Computed values for point defects in crystals that contain vanadium: density of states near the Fermi level and maximum atomic spin moment

The following data cover 9 point defects in crystals that contain vanadium. Their density of states near the Fermi level and maximum atomic spin moment were calculated with PBE, using SIESTA 5.4.2. The structures used had previously been relaxed with PBEsol.

| crystal | crystal structure | defect | DOS within 0.4 eV of the Fermi level (states/eV per atom) | max. spin moment of an atom (μB) |
|---|---|---|---|---|
| V6O7F5 | Amm2 | C interstitial, cell of 37 atoms | 0.469 | 2.018 |
| VGe3 | Pm-3n | 25% Hf | 0.631 | 1.812 |
| NbV2WO8 | Cmm2 | W-on-V antisite (site 1 of 2), cell of 24 atoms | 0.387 | 1.543 |
| ZrVAl6 | P4/mmm | Al-on-V antisite, cell of 32 atoms | 0.490 | 1.472 |
| V2Al3As3 | R32 | 8.33% Mg | 0.568 | 1.425 |
| VTl2CS | P-6m2 | P-doped, cell of 35 atoms | 0.448 | 1.245 |
| Hf2TiVO8 | Cmm2 | V-on-Hf antisite (site 2 of 2), cell of 24 atoms | 0.314 | 1.106 |
| HfVO4 | Cmmm | Ti-doped, cell of 24 atoms | 0.411 | 1.018 |
| VO2 | P4_2/mnm | N-doped, cell of 24 atoms | 0.497 | 0.988 |

In this table the maximum atomic spin moment and the density of states near the Fermi level show no clear relation.